This table gives calculated minimum direct gap and effective electron mass for 16 crystals of space group R3c. The calculations used r2SCAN and were run in VASP. The mean atomic mass comes straight from the formula, not from the calculations.

```
crystal   mean atomic mass (u)  minimum direct gap (eV)  electron mass (mₑ)
TiRuO3                   39.39                    0.636                1.44
LiSbS3                   44.98                    0.782                0.66
NbCuO3                   40.89                    0.808                0.94
Cu3AsSe3                 71.78                    0.940                0.35
LiBiO3                   52.78                    1.155                0.49
Ag3AsSe3                 90.78                    1.439                0.38
Au3AsSe3                128.96                    1.539                0.28
Ag3AsS3                  70.67                    1.846                0.47
Cu3PS3                   45.40                    1.897                0.50
Ag3PS3                   64.39                    1.998                0.47
Au3PS3                  102.58                    2.161                0.44
TiNiO3                   30.91                    2.254                2.87
MgTiO3                   24.03                    4.010                1.87
CsSnF3                   61.72                    4.170                0.73
YGaO3                    41.33                    4.698                0.47
ScAlO3                   23.99                    5.352                3.38
```

The minimum direct gap is largest for ScAlO3 (5.352 eV) and smallest for TiRuO3 (0.636 eV). In this set, the effective electron mass and the minimum direct gap seem to vary independently of each other. Along Cu3PS3 1.897 eV, Ag3PS3 1.998 eV, Au3PS3 2.161 eV, where only one element changes down its group, the minimum direct gap climbs step by step.